### Table of maximum shift of a host atom, defect formation energy and outward shift of the neighbours for point defects in crystals that contain caesium

The maximum shift of a host atom, defect formation energy and outward shift of the neighbours of 13 point defects in crystals that contain caesium were calculated with MACE-MPA-0. The program was MACE 0.3.16. The results are in the table.

```
crystal      crystal structure                                                                               defect  max. shift of a host atom (Å)  defect formation energy (eV)  mean outward shift of neighbours (Å)
Cs2HgO2                 I4/mmm                  Cs vacancy, −2% biaxial strain in the (001) plane, cell of 24 atoms                            0.3                          2.11                                  0.24
CsCdCl3       cubic perovskite                                                         Cs vacancy, cell of 39 atoms                            0.1                          4.79                                  0.12
CsI                  rock salt                                                          I vacancy, cell of 31 atoms                            0.1                         −0.33                                  0.11
CsCl                 rock salt                                                         Cl vacancy, cell of 31 atoms                            0.1                         −0.16                                  0.11
Cs2Se5              P2_12_12_1                                           Cs vacancy (9-fold site), cell of 27 atoms                            0.5                          2.56                                  0.03
CsLuS2                P6_3/mmc                                                         Cs vacancy, cell of 31 atoms                            0.0                          1.87                                  0.02
Cs2LiIrC6N6              Fm-3m                                                         Cs vacancy, cell of 31 atoms                            0.0                          3.55                                  0.01
CsClO4                   F-43m                                                         Cs vacancy, cell of 23 atoms                            0.0                          5.69                                  0.01
CsMn2P2                 I4/mmm                                                         Mn vacancy, cell of 24 atoms                            0.1                          1.81                                 −0.01
Cs3Sb2Br9                P-3m1                                           Cs vacancy (site 2 of 2), cell of 27 atoms                            0.2                          3.86                                 −0.02
Cs2Rb2BrCl3               Pmm2  Cs vacancy (site 2 of 2), +0.8% biaxial strain in the (100) plane, cell of 31 atoms                            0.2                          3.00                                 −0.02
CsAuBr3                 I4/mmm                                           Au vacancy (2-fold site), cell of 29 atoms                            0.1                          0.94                                 −0.06
Cs2RbI3                 I4/mmm                                                  Rb-on-Cs antisite, cell of 30 atoms                            0.1                          0.09                                 −0.10
```

Compare the defect formation energy with the maximum shift of a host atom. No clear pattern appears. Of all the crystals, the Cs vacancy in CsClO4 has the highest defect formation energy. It is 5.69 eV. At the other end stands the I vacancy in CsI, with −0.33 eV.

The defect energies are for neutral defects. Atoms that are added or removed are exchanged with the pure elements.